The table below collects the calculated band gaps of 11 crystals of four elements, obtained with HISS in the unnamed plane-wave code. The structures used here had been relaxed beforehand with PBEsol. The mean atomic mass is given by the chemical formula alone and was not calculated.

```
crystal               mean atomic mass (u)  band gap (eV)
MgCu2SnS4 (I-4)                         50           1.91
CdCu2SnS4 (I-4)                         61           1.43
Cd2Si2Sb3P (C2)                         85           1.39
Cu2HgSnS4 (I-4)                         72           1.06
Cd2Ge2Sb3P (C2)                         96           0.75
Cd2Sn2Sb3P (C2)                        107           0.62
CdCo6Hg2Si3 (Cmmm)                      79           0.00
Ti4Al3CoCu8 (P4/mmm)                    52           0.00
Zn2CdCo6Si3 (Cmmm)                      57           0.00
CdCo6Cu2Si3 (Cmmm)                      56           0.00
SrNiWAs2 (I-4m2)                        96           0.00
```

No clear connection between the mean atomic mass and the band gap appears in these data. On average, the band gap is 1.47 eV for the 3 crystals that contain sulfur, against 0.34 eV for the rest.